For this part of the report we calculated the band gaps of 8 crystals of space group R-3c that contain oxygen using AM05 in VASP, and the results are collected in the table. Before these calculations, the crystal structures had been relaxed with PBEsol. We did not need any calculation for the mean atomic mass, because it comes straight from the formula.

```
crystal  mean atomic mass (u)  band gap (eV)
LiTaO3                     47           3.24
YAlO3                      33           5.06
GaBO3                      26           4.26
ScAlO3                     24           3.99
FeBO3                      23           0.00
VBO3                       22           0.00
ScBO3                      21           4.25
AlBO3                      17           5.81
```

The mean atomic mass and the band gap do not seem to be connected in any clear way here. On average, the band gap is 4.95 eV for the 3 crystals that contain aluminium and 2.35 eV for the rest.